We calculated the density and volume per atom of 17 crystals that contain selenium with PBEsol, using the unnamed plane-wave code, and collect the values below.

| crystal | structure | density (g/cm³) | volume per atom (Å³) |
|---|---|---|---|
| GeSb2Se4 | R-3m | 6.4 | 23.424 |
| Cd6Hg2Se5S3 | R3m | 7.6 | 21.451 |
| Zn3CdSe4 | Pmm2 | 5.5 | 23.678 |
| Pd2TeSe | P-6m2 | 8.9 | 19.474 |
| Cu2GeSe3 | Imm2 | 5.7 | 21.156 |
| Zn2HgSe3 | I2_12_12_1 | 7.2 | 21.795 |
| Sn5PbSe6 | C2/m | 6.6 | 26.634 |
| ZnBeSe2 | Pmc2_1 | 5.0 | 19.473 |
| Rb2CoSe2 | Ibam | 4.3 | 29.985 |
| CeSeO | half-Heusler | 6.5 | 20.132 |
| Hg3Te2Se | I-4m2 | 8.0 | 32.554 |
| Sn8Te4Se3S | C2/m | 6.4 | 28.237 |
| ZnCoPb2Se4 | P4/mmm | 6.5 | 27.457 |
| Li2H6SeSO10 | P1 | 2.5 | 9.856 |
| Mg4Te3Se | Pm | 3.7 | 31.412 |
| LuSe | rock salt | 9.9 | 21.373 |
| Hg4Se3S | Cm | 8.0 | 27.955 |

Hg3Te2Se reaches the largest volume per atom in the table (32.554 Å³), while Li2H6SeSO10 has the smallest (9.856 Å³). Across the table, the density and the volume per atom vary without a clear connection. Mean atomic mass in u, divided by volume per atom in Å³ and multiplied by 1.6605, gives the density in g/cm³. The 4 crystals that contain tellurium have a mean volume per atom of 27.919 Å³, the others one of 22.644 Å³.